## Calculated band gaps of crystals that contain tin

The band gaps given here for 13 crystals that contain tin were obtained by calculation, with WC as the method and PySCF as the code. Before these calculations, the crystal structures had been relaxed with a different method, r2SCAN. The mean atomic mass is taken from the chemical formula and does not depend on the calculations. Band gaps calculated with WC are usually smaller than measured ones. Calculations of this kind do not show whether all of these crystals can be made, and some of them exist only on paper.

| crystal | mean atomic mass (u) | band gap (eV) |
|---|---|---|
| La5Sn3Cl (P6_3/mcm) | 120.68 | 0.00 |
| La10Sn6ICl (P-31m) | 125.76 | 0.00 |
| Si7Sn (P3m1) | 39.41 | 0.00 |
| Ba2ZrSnO6 (Fm-3m) | 58.06 | 4.00 |
| Si3SnO8 (Cmmm) | 27.58 | 3.35 |
| Nb3Sn (Pm-3n) | 99.36 | 0.00 |
| CsSnBrCl2 (P4/mmm) | 80.48 | 0.41 |
| CsSnBr2Cl (P4/mmm) | 89.38 | 0.38 |
| CsSnI2Cl (P4/mmm) | 108.17 | 0.25 |
| SiGeSnPb5 (P222) | 156.93 | 0.00 |
| HfSnO3 (cubic perovskite) | 69.04 | 1.72 |
| BaAg2SnS4 (I222) | 75.00 | 0.31 |
| AuSn4 (Ccce) | 134.36 | 0.00 |

Averaged over the 3 crystals that contain oxygen, the band gap is 3.02 eV. For the rest of the table the mean is 0.14 eV. Across the table, crystals with a higher mean atomic mass mostly have a smaller band gap, although the link is not strict. The tendency does not hold for CsSnBr2Cl and Si7Sn. Here the crystal with the higher mean atomic mass is CsSnBr2Cl (89.38 u against 39.41 u), but the band gap of CsSnBr2Cl (0.38 eV) is larger than that of Si7Sn (0.00 eV).